Table of shear modulus, transverse speed of sound and effective electron mass for crystals of space group P-3m1

We look at 9 crystals of space group P-3m1. The table gives their shear modulus, transverse speed of sound and effective electron mass. The values were calculated in VASP 6.6.1 with PBEsol.

\begin{tabular}{lrrr}
\hline
crystal & shear modulus (GPa) & transverse speed of sound (km/s) & electron mass (mₑ) \\
\hline
SrMg2Bi2 & 24 & 2.00 & 0.04 \\
CdPb2Se3 & 24 & 1.72 & 0.22 \\
Sc3C2F & 65 & 4.13 & 0.27 \\
Sc2GaInO6 & 44 & 2.96 & 0.28 \\
LiGaS2 & 32 & 2.98 & 0.38 \\
YbYAl2O6 & 92 & 3.91 & 0.39 \\
YAl2InO6 & 88 & 4.12 & 0.40 \\
Rb2BaMgP2O8 & 40 & 2.97 & 0.42 \\
SrCaO2 & 67 & 3.92 & 0.56 \\
\hline
\end{tabular}

Crystals with a higher shear modulus mostly have a higher transverse speed of sound as well. Not every pair follows the trend. Take YbYAl2O6 and Sc3C2F, with a shear modulus of 92 GPa and 65 GPa. The transverse speed of sound values are 3.91 km/s and 4.13 km/s. So the transverse speed of sound of YbYAl2O6 is lower, against the trend.

Likewise, Sc2GaInO6 does not follow the trend when set beside LiGaS2. It has a higher shear modulus (44 GPa against 32 GPa). Yet its transverse speed of sound is lower (2.96 km/s against 2.98 km/s). Split the table in two. The 5 crystals that contain oxygen have a mean transverse speed of sound of 3.58 km/s. The rest have 2.71 km/s.